### Films with (11-20) faces: computed ionisation energy and electron affinity

For 11 films with (11-20) faces, ionisation energy and electron affinity were calculated with PBE in CP2K 2026.2. The table sums up what came out. The crystal structures had been relaxed beforehand with LDA.

```
crystal             crystal structure    film  ionisation energy (eV)  electron affinity (eV)
ScNbCo2Sb2(11-20)                 R3m   8.3 Å                     4.1                     4.0
MgSnTeS(11-20)                    R3m  18.3 Å                     4.1                     3.6
GaInAsN(11-20)                   P3m1   5.3 Å                     4.6                     4.5
GaInSbAs(11-20)                   R3m   8.5 Å                     4.7                     3.9
Cd5Te4S(11-20)                    R3m   4.5 Å                     5.1                     2.8
Ga2AsP(11-20)                     R3m   3.9 Å                     5.4                     3.7
Al2CO(11-20)                    P-6m2   3.4 Å                     5.6                     3.0
GaAlP2(11-20)                    P3m1   9.6 Å                     5.7                     4.0
Zn3Cd2Se2S3(11-20)                R3m   5.9 Å                     5.9                     3.7
CaHfO2F2(11-20)                   R3m   3.7 Å                     6.1                     1.4
LiNbO3(11-20)                     R3c  10.1 Å                     7.1                     4.0
```

Knowing the electron affinity of a crystal here tells you little about its ionisation energy. The largest electron affinity in the table belongs to GaInAsN(11-20), at 4.5 eV, and the smallest to CaHfO2F2(11-20), at 1.4 eV. The 3 crystals that contain oxygen have a mean electron affinity of 2.8 eV, against 3.8 eV for the rest.